## Calculated maximum gap near the Fermi level and maximum atomic spin moment for point defects in crystals that contain gallium

The table lists maximum gap near the Fermi level and maximum atomic spin moment for 12 point defects in crystals that contain gallium. We compute every value with HSE06, running VASP. The structures we start from come out of an earlier relaxation with r2SCAN, not with the method used here.

```json
[
  {"crystal": "AlGa2As3", "crystal structure": "P3m1", "defect": "Fe-doped, cell of 24 atoms", "max. gap near the Fermi level (eV)": 0.87, "max. spin moment of an atom (μB)": 3.75},
  {"crystal": "GaFe2AgTe4", "crystal structure": "I-42m", "defect": "Rh-doped, cell of 32 atoms", "max. gap near the Fermi level (eV)": 1.08, "max. spin moment of an atom (μB)": 3.48},
  {"crystal": "GaN", "crystal structure": "wurtzite", "defect": "Ti-doped, cell of 48 atoms", "max. gap near the Fermi level (eV)": 2.42, "max. spin moment of an atom (μB)": 0.86},
  {"crystal": "AgGaS2", "crystal structure": "I-42d", "defect": "25% Pt", "max. gap near the Fermi level (eV)": 1.14, "max. spin moment of an atom (μB)": 0.59},
  {"crystal": "Al2GaIn3N6", "crystal structure": "Cm", "defect": "In vacancy (site 3 of 3), cell of 23 atoms", "max. gap near the Fermi level (eV)": 1.12, "max. spin moment of an atom (μB)": 0.57},
  {"crystal": "InGaZnO4", "crystal structure": "R3m", "defect": "N interstitial, cell of 29 atoms", "max. gap near the Fermi level (eV)": 1.58, "max. spin moment of an atom (μB)": 0.54},
  {"crystal": "GaCuSe2", "crystal structure": "I-42d", "defect": "10% Pt", "max. gap near the Fermi level (eV)": 0.94, "max. spin moment of an atom (μB)": 0.53},
  {"crystal": "AlGaIn2O6", "crystal structure": "P-6m2", "defect": "In vacancy, cell of 29 atoms", "max. gap near the Fermi level (eV)": 2.38, "max. spin moment of an atom (μB)": 0.38},
  {"crystal": "Sr6GaN5", "crystal structure": "P6_3/mcm", "defect": "C-doped, cell of 24 atoms", "max. gap near the Fermi level (eV)": 1.15, "max. spin moment of an atom (μB)": 0.35},
  {"crystal": "Al5GaN6", "crystal structure": "P3m1", "defect": "5.56% C", "max. gap near the Fermi level (eV)": 3.89, "max. spin moment of an atom (μB)": 0.31},
  {"crystal": "LaGaO3", "crystal structure": "R-3c", "defect": "Hg-doped, cell of 30 atoms", "max. gap near the Fermi level (eV)": 3.33, "max. spin moment of an atom (μB)": 0.19},
  {"crystal": "Al2Ga3N5", "crystal structure": "I-4m2", "defect": "25% Zn", "max. gap near the Fermi level (eV)": 3.08, "max. spin moment of an atom (μB)": 0.15}
]
```

The maximum gap near the Fermi level runs from 0.87 eV for Fe-doped AlGa2As3 up to 3.89 eV for Al5GaN6 with 5.56% C. Maximum gap near the Fermi level and maximum atomic spin moment tend to pull in opposite directions here: a larger maximum gap near the Fermi level usually comes with a smaller maximum atomic spin moment. Compare Ti-doped GaN with GaCuSe2 with 10% Pt. With 2.42 eV against 0.94 eV, Ti-doped GaN has the larger maximum gap near the Fermi level, yet its maximum atomic spin moment of 0.86 μB comes out larger than the 0.53 μB we find for GaCuSe2 with 10% Pt.